Below are calculated values of the densities of states near the Fermi level for 7 crystals that contain gallium. The method is PBEsol, and the program is VASP. The geometry of each crystal was relaxed beforehand, using PBE. The mean atomic mass is not a result of the calculations. It follows from the formula.

```
crystal     structure  DOS within 0.2 eV of the Fermi level (states/eV per atom)  mean atomic mass (u)
AlGa3AsPN2         Cm                                                       0.03                 46.26
GaIn2As2N        Imm2                                                       0.11                 77.20
Li3GaIn           R3m                                                       0.21                 41.07
Ga4W             Immm                                                       0.38                 92.55
Ga2TeS           R-3m                                                       0.45                 74.78
BaCaGa4          Pmmm                                                       0.49                 76.05
Ga2Fe3Co3C       P4mm                                                       0.72                 55.09
```

No clear link between the density of states near the Fermi level and the mean atomic mass can be seen here. The density of states near the Fermi level ranges from 0.03 states/eV per atom for AlGa3AsPN2 to 0.72 states/eV per atom for Ga2Fe3Co3C.